The table below lists the minimum direct gaps of 8 crystals that contain chlorine, calculated with optB86b-vdW in VASP. The geometries come from an earlier relaxation with PBE. No calculation was needed for the mean atomic mass, which is obtained from the formula.

```
crystal	structure	minimum direct gap (eV)	mean atomic mass (u)
Pb2BrClF2	P4mm	2.96	94.6
Rb2Sn2I3Cl3	Pmmm	0.22	89.5
CsPbCl3	Amm2	2.38	89.3
CsPbCl3	I4/mcm	2.38	89.3
CsPbCl3	cubic perovskite	2.21	89.3
Rb2Sr2I3Cl3	Pmmm	3.64	83.3
SnBrCl	P4/nmm	2.64	78.0
CuCl	zinc blende	0.50	49.5
```

The largest minimum direct gap here is that of Rb2Sr2I3Cl3, 3.64 eV, and the smallest is found for Rb2Sn2I3Cl3, 0.22 eV. Knowing the mean atomic mass of a crystal in this table tells us little about its minimum direct gap. With a mean atomic mass of 89.5 u, Rb2Sn2I3Cl3 is very close to CsPbCl3 (cubic perovskite) (89.3 u), but the minimum direct gap differs markedly between the two (0.22 eV against 2.21 eV).